The following 8 crystals of three elements are listed with their density of states near the Fermi level, density and volume per atom, as calculated in SIESTA with LDA.

| crystal | DOS within 0.2 eV of the Fermi level (states/eV per atom) | density (g/cm³) | volume per atom (Å³) |
|---|---|---|---|
| GeSn2C (R3m) | 0.17 | 6.13 | 21.800 |
| Sc3InN (Pm-3m) | 0.44 | 5.21 | 16.797 |
| CaPd2Si2 (I4/mmm) | 0.50 | 6.17 | 16.643 |
| HfTi3Ge4 (Pmmm) | 0.53 | 7.99 | 15.912 |
| TaSO (Cmmm) | 0.48 | 8.60 | 14.748 |
| NbAlRu2 (Heusler) | 0.09 | 9.43 | 14.176 |
| Al3RhRu2 (P-3m1) | 0.51 | 8.28 | 12.904 |
| Ni3IrSi4 (Pm) | 0.26 | 8.16 | 12.221 |

GeSn2C has the largest volume per atom in the table (21.800 Å³), Ni3IrSi4 the smallest (12.221 Å³). In most cases, the larger the volume per atom, the lower the density. One exception: TaSO, with volume per atom 14.748 Å³, has a density of 8.60 g/cm³, while Ni3IrSi4, with volume per atom 12.221 Å³, has 8.16 g/cm³. So TaSO has the larger volume per atom but its density is higher. Higher average atomic mass makes TaSO denser than Ni3IrSi4: 76 u against 60 u. This outweighs the larger volume per atom of TaSO, since density is mean atomic mass over volume per atom. Volumes from LDA are usually slightly below measured values, which makes densities slightly too high.